## Iodine vacancies and their defect formation energy and gap between filled and empty levels

For 8 iodine vacancies I have computed the defect formation energy and gap between filled and empty levels with r2SCAN, using VASP. The results are collected in the table below.

| crystal | crystal structure | defect | defect formation energy (eV) | gap between filled and empty levels (eV) |
|---|---|---|---|---|
| Sr2H3I | P-3m1 | I vacancy, cell of 23 atoms | 4.00 | 0.098 |
| BaIF | P4/nmm | I vacancy, cell of 23 atoms | 3.96 | 0.660 |
| NaAlI4 | Pnma | I vacancy (site 1 of 3), cell of 23 atoms | 2.85 | 1.496 |
| Cu4I3Cl | P-43m | I vacancy, cell of 31 atoms | 2.79 | 0.000 |
| TlPbI3 | Cmcm | I vacancy (site 2 of 2), cell of 29 atoms | 2.68 | 0.470 |
| LaBi2IO4 | P4/mmm | I vacancy, cell of 31 atoms | 2.54 | 0.000 |
| CsGeI3 | R3m | I vacancy, cell of 44 atoms | 2.45 | 0.000 |
| Cs2SnI6 | Fm-3m | I vacancy, cell of 35 atoms | 0.94 | 0.000 |

There is a tendency, though not a strict one, for the defect formation energy to increase with the gap between filled and empty levels. A counterexample: the I vacancy in NaAlI4 (gap between filled and empty levels 1.496 eV, defect formation energy 2.85 eV) and the I vacancy in Sr2H3I (gap between filled and empty levels 0.098 eV, defect formation energy 4.00 eV). The gap between filled and empty levels of the I vacancy in NaAlI4 is larger, yet its defect formation energy is lower.

All defect energies refer to neutral defects, with atoms exchanged with the pure elements.